# Calculated band gap and in-plane Young's modulus of single layers

Below are the band gap and in-plane Young's modulus of 12 single layers. The values come from LDA calculations done in VASP 6.6.1, not from measurement.

| crystal | band gap (eV) | in-plane Young's modulus (N/m) |
|---|---|---|
| WTe2 | 1.2 | 99.05 |
| Sc2GeS4 | 0.0 | 129.29 |
| Ga2TeSe | 1.2 | 67.25 |
| ZnCl2 | 4.6 | 43.50 |
| PtTe2 | 0.7 | 64.19 |
| SbTeCl | 1.6 | 32.44 |
| PtSe2 | 1.3 | 69.15 |
| MgI2 | 3.5 | 29.51 |
| GeBi2S4 | 0.0 | 82.47 |
| ZrHfI2N2 | 0.7 | 158.68 |
| NiO | 0.0 | 112.51 |
| BiTeCl | 1.7 | 29.46 |

In most cases, the crystal with the higher in-plane Young's modulus has the smaller band gap. Compare ZrHfI2N2 and GeBi2S4: ZrHfI2N2 has a higher in-plane Young's modulus, 158.68 N/m against 82.47 N/m, and still its band gap of 0.7 eV is larger than the 0.0 eV of GeBi2S4. Likewise, WTe2 has a higher in-plane Young's modulus than PtTe2, at 99.05 N/m compared with 64.19 N/m, and still its band gap is larger, with 1.2 eV for WTe2 against 0.7 eV for PtTe2. The mean in-plane Young's modulus is 35.13 N/m among the 3 crystals that contain chlorine and 90.23 N/m among all others.